Exercise on crystals of space group Pmmn: density of states near the Fermi level and mean nearest-neighbour distance

Using the unnamed code at the r2SCAN level, we computed the density of states near the Fermi level and mean nearest-neighbour distance of 9 crystals of space group Pmmn. The table collects these results.

```
crystal  DOS within 0.2 eV of the Fermi level (states/eV per atom)  mean nearest-neighbour distance (Å)
OsB2                                                          0.18                                1.937
TiTaC2                                                        0.28                                2.185
Zr2CN                                                         0.21                                2.304
NiPtGe                                                        0.47                                2.369
Cu3Sb                                                         0.26                                2.608
Ti3Si                                                         0.68                                2.680
AlAg                                                          0.22                                2.704
Ti3Al                                                         0.82                                2.781
Ti3Sn                                                         1.03                                2.838
```

The density of states near the Fermi level ranges from 0.18 states/eV per atom for OsB2 to 1.03 states/eV per atom for Ti3Sn. Crystals with a higher density of states near the Fermi level mostly have a larger mean nearest-neighbour distance as well, although this is a tendency rather than a strict rule.

A counterexample is found in NiPtGe and AlAg: 0.47 states/eV per atom against 0.22 states/eV per atom in density of states near the Fermi level, so NiPtGe has the higher density of states near the Fermi level, but 2.369 Å against 2.704 Å in mean nearest-neighbour distance, so its mean nearest-neighbour distance is smaller. Among the crystals that contain titanium, 4 in number, the density of states near the Fermi level averages 0.70 states/eV per atom. The other crystals average 0.27 states/eV per atom.